The maximum atomic spin moment and substitution energy of 6 point defects in crystals that contain vanadium are listed in the table below. All values were calculated at the rVV10 level with VASP 6.6.1.

```
crystal,crystal structure,defect,max. spin moment of an atom (μB),substitution energy (eV)
VWTe2Se2,P-6m2,"I-doped, cell of 24 atoms",0.72,-0.431
VMoTe3S,P3m1,"As-doped, cell of 24 atoms",0.84,0.591
TiVSn2Se8,Cm,"As-doped, cell of 24 atoms",1.12,0.710
NbVS4,P-6m2,"Ru-doped, cell of 24 atoms",0.87,0.852
VSe2,CdI2 type,"Sb-doped, cell of 27 atoms",1.10,1.145
ScVBr6,P-31m,"Ti-doped, cell of 48 atoms",1.98,1.467
```

On the whole, crystals with a larger maximum atomic spin moment are found to have a higher substitution energy. Contrary to this tendency, As-doped TiVSn2Se8 has a larger maximum atomic spin moment than Ru-doped NbVS4 (1.12 μB against 0.87 μB), while its substitution energy is lower (0.710 eV against 0.852 eV). Of all entries, Ti-doped ScVBr6 shows the largest maximum atomic spin moment (1.98 μB) and I-doped VWTe2Se2 the smallest (0.72 μB).